The table lists the outward shift of the neighbours and maximum shift of a host atom of 10 point defects in crystals that contain arsenic, calculated with PBEsol in Quantum ESPRESSO.

```json
[
  {"crystal": "BAsO4", "crystal structure": "I-4", "defect": "As vacancy, cell of 29 atoms", "mean outward shift of neighbours (Å)": -0.419, "max. shift of a host atom (Å)": 0.9},
  {"crystal": "In4Sb2AsP", "crystal structure": "Pmm2", "defect": "Sb vacancy (site 2 of 2), cell of 31 atoms", "mean outward shift of neighbours (Å)": -0.304, "max. shift of a host atom (Å)": 0.7},
  {"crystal": "In4As3P", "crystal structure": "R3m", "defect": "In vacancy (site 4 of 4), cell of 31 atoms", "mean outward shift of neighbours (Å)": -0.346, "max. shift of a host atom (Å)": 0.5},
  {"crystal": "Al4In2As5N", "crystal structure": "P3m1", "defect": "As vacancy (site 2 of 5), cell of 35 atoms", "mean outward shift of neighbours (Å)": -0.291, "max. shift of a host atom (Å)": 0.3},
  {"crystal": "Al3BAs4", "crystal structure": "R3m", "defect": "Al vacancy (site 3 of 3), cell of 31 atoms", "mean outward shift of neighbours (Å)": -0.276, "max. shift of a host atom (Å)": 0.3},
  {"crystal": "In2AsP", "crystal structure": "P3m1", "defect": "In-on-P antisite, cell of 36 atoms", "mean outward shift of neighbours (Å)": 0.164, "max. shift of a host atom (Å)": 0.2},
  {"crystal": "BaRh2As2", "crystal structure": "I4/mmm", "defect": "Ba vacancy, cell of 24 atoms", "mean outward shift of neighbours (Å)": -0.023, "max. shift of a host atom (Å)": 0.2},
  {"crystal": "TaNbAs2", "crystal structure": "Imm2", "defect": "Nb vacancy, −2.4% biaxial strain in the (001) plane, cell of 35 atoms", "mean outward shift of neighbours (Å)": -0.078, "max. shift of a host atom (Å)": 0.1},
  {"crystal": "AlInAsP", "crystal structure": "R3m", "defect": "As-on-In antisite, cell of 28 atoms", "mean outward shift of neighbours (Å)": -0.013, "max. shift of a host atom (Å)": 0.1},
  {"crystal": "In4Sb3As", "crystal structure": "P-43m", "defect": "In-on-As antisite, cell of 32 atoms", "mean outward shift of neighbours (Å)": 0.080, "max. shift of a host atom (Å)": 0.1}
]
```

Where the maximum shift of a host atom is larger, the outward shift of the neighbours is usually smaller. Compare the In-on-P antisite in In2AsP and the Nb vacancy in TaNbAs2: the maximum shift of a host atom is 0.2 Å for the In-on-P antisite in In2AsP and 0.1 Å for the Nb vacancy in TaNbAs2, yet the outward shift of the neighbours of the In-on-P antisite in In2AsP, 0.164 Å, is larger than that of the Nb vacancy in TaNbAs2, -0.078 Å.